So far I have finished 7 crystals that contain iron. The table shows their net spin moment per atom and mean nearest-neighbour distance, all calculated with PBE in VASP.

| crystal | structure | net moment per atom (μB) | mean nearest-neighbour distance (Å) |
|---|---|---|---|
| Fe2SnPbO6 | R3 | 0.0 | 2.0230 |
| Ti2FeNiSn2 | P-4m2 | 0.3 | 2.5854 |
| NbFePb2O6 | Amm2 | 0.4 | 2.0398 |
| Li3FeF6 | R-3 | 0.5 | 1.9406 |
| Fe3OsB4 | Pm | 0.6 | 1.9757 |
| Mn4FeCo4Ni4Cu3 | I4mm | 1.3 | 2.4460 |
| MnFe2Co8Ni | Cmm2 | 1.8 | 2.4630 |

Among these results, Fe2SnPbO6 has the smallest net spin moment per atom (0.0 μB) and MnFe2Co8Ni the largest net spin moment per atom (1.8 μB). The values of mean nearest-neighbour distance do not follow the net spin moment per atom in any obvious way. The mean net spin moment per atom differs between the two groups, at 1.1 μB for the 3 crystals that contain nickel and 0.4 μB for all others.